The table lists maximum zone-centre phonon frequency without LO shift, density and volume per atom for 14 crystals that contain copper, calculated with r2SCAN in the unnamed plane-wave code. The mean atomic mass is given by the formula rather than calculated.

```
crystal        structure  max. phonon at Γ, no LO shift (cm⁻¹)  density (g/cm³)  mean atomic mass (u)  volume per atom (Å³)
Li2CuO2             Immm                                   633             3.75                 21.88                 9.687
CuPN2              I-42d                                  1016             5.32                 30.63                 9.565
ZnCu2SiS4            I-4                                   487             4.04                 43.60                17.917
BeCu2        cubic Laves                                   433             6.39                 45.37                11.796
CdCu2SiS4         Pmn2_1                                   518             4.30                 49.48                19.113
MgCu2        cubic Laves                                   307             5.97                 50.47                14.046
CuPSe               Pnma                                   420             4.96                 57.83                19.342
ZnCu2SnSe3S           Cm                                   309             5.42                 72.52                22.229
MgCu2SnSe4         I-42m                                   296             5.07                 73.25                24.015
Ga5CuSe8           F-43m                                   249             5.71                 74.57                21.673
Rb5CuSe3           P-62m                                   174             3.36                 80.87                39.990
Cu2RuMo           P4/mmm                                   254            10.26                 81.03                13.115
Cs2AlCuBr6         Fm-3m                                   244             4.72                 83.58                29.372
Cs2InCuI6          Fm-3m                                   123             5.03                120.56                39.766
```

The highest maximum zone-centre phonon frequency without LO shift belongs to CuPN2, at 1016 cm⁻¹, and the lowest maximum zone-centre phonon frequency without LO shift to Cs2InCuI6, at 123 cm⁻¹. Sorting by mean atomic mass roughly reverses the order by maximum zone-centre phonon frequency without LO shift, with lower maximum zone-centre phonon frequencies without LO shift mostly among crystals of higher mean atomic mass. Not every pair fits. Although the mean atomic mass of CuPN2 is higher than that of Li2CuO2 (30.63 u, 21.88 u), its maximum zone-centre phonon frequency without LO shift, 1016 cm⁻¹, is higher than the 633 cm⁻¹ of Li2CuO2.